# Computed values: maximum gap near the Fermi level and maximum atomic spin moment of point defects in crystals that contain tungsten

The table below lists the maximum gap near the Fermi level and maximum atomic spin moment of 9 point defects in crystals that contain tungsten, all calculated with PBE0 in VASP 6.6.1. As a preparation step, all crystal structures were relaxed with PBE+D3(BJ).

```
crystal,crystal structure,defect,max. gap near the Fermi level (eV),max. spin moment of an atom (μB)
WMoTe2S2,P-6m2,"S vacancy, cell of 23 atoms",0.589,0.01
WMoSe4,P-6m2,6.25% Cl,0.593,0.28
WMoO4,P-6m2,"Sb-doped, cell of 24 atoms",0.604,0.11
WMoSeS3,P3m1,"Fe-doped, cell of 24 atoms",0.736,2.99
WS2,P6_3/mmc,"Cl-doped, cell of 24 atoms",0.794,0.24
W2SeS3,Pmn2_1,"I-doped, cell of 24 atoms",0.814,0.26
WSeS,P-6m2,25% V,0.869,1.15
W2TeS3,P3m1,"S vacancy (site 3 of 3), cell of 23 atoms",1.078,0.00
WMo3Se8,Pmm2,"Fe-doped, cell of 24 atoms",1.078,3.06
```

It is worth checking whether maximum atomic spin moment and maximum gap near the Fermi level are related. For these crystals, no clear link can be seen.